## Computed values of change in volume per atom, substitution energy and distance to the site's neighbours for aluminium-doped crystals that contain tin

The change in volume per atom, substitution energy and distance to the site's neighbours of 6 aluminium-doped crystals that contain tin were calculated with PET-OMAD-S by means of UPET. The values are reported in the table below.

| crystal | crystal structure | defect | change in volume (%) | substitution energy (eV) | mean distance to neighbours (Å) |
|---|---|---|---|---|---|
| Cd2SnSeS2 | I4mm | Al-doped, cell of 30 atoms | -1.8 | -1.1 | 2.49 |
| Au5Sn | R32 | Al-doped, cell of 24 atoms | -1.6 | -0.7 | 2.85 |
| HfSiSn2O8 | Cmm2 | Al-doped, cell of 48 atoms | -1.5 | -2.1 | 1.97 |
| Ni4CuAuSn2 | R-3m | Al-doped, cell of 32 atoms | -1.3 | -0.8 | 2.72 |
| Ba5Ga5Sn | P-6m2 | Al-doped, cell of 44 atoms | -0.1 | 1.7 | 3.45 |
| ZnPt6Sn | P4/mmm | Al-doped, cell of 32 atoms | 0.0 | -1.5 | 2.75 |

The substitution energy ranges from -2.1 eV for Al-doped HfSiSn2O8 to 1.7 eV for Al-doped Ba5Ga5Sn. The substitution energy and the distance to the site's neighbours are broadly related in the same sense, a higher substitution energy usually going with a larger distance to the site's neighbours. An exception is provided by Al-doped Cd2SnSeS2 and Al-doped ZnPt6Sn. The substitution energy is higher for Al-doped Cd2SnSeS2, at -1.1 eV compared with -1.5 eV, yet the distance to the site's neighbours of Al-doped Cd2SnSeS2 is smaller, at 2.49 Å compared with 2.75 Å. In each case the defect is neutral, and the energy is calculated for atoms exchanged with the pure elements.